### Calculated values for films that contain selenium: minimum direct gap, ionisation energy and electron affinity

Each of the 11 films that contain selenium in the table has been treated with HSE06@PBE in GPAW, and the minimum direct gap, ionisation energy and electron affinity given there are the results of these calculations. The crystal structures had been relaxed beforehand with r2SCAN.

| crystal | crystal structure | film | minimum direct gap (eV) | ionisation energy (eV) | electron affinity (eV) |
|---|---|---|---|---|---|
| KSeCN(010) | Pbcm | 10.0 Å | 4.625 | 6.22 | 1.616 |
| Li2Se(110) | antifluorite | 12.8 Å | 4.000 | 5.83 | 1.827 |
| BaSe(110) | rock salt | 11.6 Å | 2.363 | 4.34 | 1.982 |
| Ca3SeS2(11-20) | P-6m2 | 8.0 Å | 3.201 | 5.24 | 2.078 |
| CdSe(10-10) | wurtzite | 3.7 Å | 2.525 | 6.18 | 3.650 |
| BiSeI(010) | Pnma | 6.3 Å | 2.224 | 6.08 | 3.895 |
| MgPbSe2(11-20) | R-3m | 6.1 Å | 0.808 | 4.76 | 3.951 |
| ZnCd2SeS2(100) | I-4m2 | 8.1 Å | 2.394 | 6.35 | 3.956 |
| ZnCd2Se2S(100) | I-4m2 | 8.4 Å | 2.369 | 6.34 | 3.966 |
| Cd3Se2S(010) | Cmc2_1 | 7.4 Å | 2.231 | 6.37 | 4.138 |
| MgHgSe2(11-20) | R3m | 8.6 Å | 2.173 | 6.36 | 4.189 |

Within this set, Cd3Se2S(010) shows the highest ionisation energy and BaSe(110) the lowest. Crystals with a higher ionisation energy tend to have a larger electron affinity as well. The tendency is not without exceptions. Thus KSeCN(010) has a higher ionisation energy than MgPbSe2(11-20) (6.22 eV against 4.76 eV), yet its electron affinity is smaller: 1.616 eV compared with 3.951 eV. The 4 crystals that contain cadmium have a mean ionisation energy of 6.31 eV, compared with 5.55 eV for the rest.